## Computed substitution energy and maximum gap near the Fermi level of selenium-doped crystals

The table lists the substitution energy and maximum gap near the Fermi level of 8 selenium-doped crystals, calculated with PBEsol in VASP 6.6.1.

```
crystal   crystal structure                             defect  substitution energy (eV)  max. gap near the Fermi level (eV)
Si2N2O               Cmc2_1         Se-doped, cell of 60 atoms                       4.7                                 4.5
AlH6ClO4               C2/c         Se-doped, cell of 48 atoms                       3.3                                 3.6
ZrNCl                     –  Se-doped, sheet, cell of 24 atoms                       2.9                                 1.6
CsI               rock salt         Se-doped, cell of 32 atoms                       2.8                                 3.2
TlAg2I3                Cmcm         Se-doped, cell of 24 atoms                       1.6                                 1.6
Ge2PBr                    –  Se-doped, sheet, cell of 32 atoms                       1.1                                 1.0
RbYSO                  Pmm2         Se-doped, cell of 32 atoms                       0.4                                 1.3
ZrSn3S8                R-3m         Se-doped, cell of 24 atoms                       0.1                                 0.5
```

The substitution energy and the maximum gap near the Fermi level mostly increase together across the table. One exception is Se-doped ZrNCl compared with Se-doped CsI. Its substitution energy is higher (2.9 eV against 2.8 eV), while its maximum gap near the Fermi level is smaller (1.6 eV against 3.2 eV). The maximum gap near the Fermi level ranges from 0.5 eV for Se-doped ZrSn3S8 up to 4.5 eV for Se-doped Si2N2O.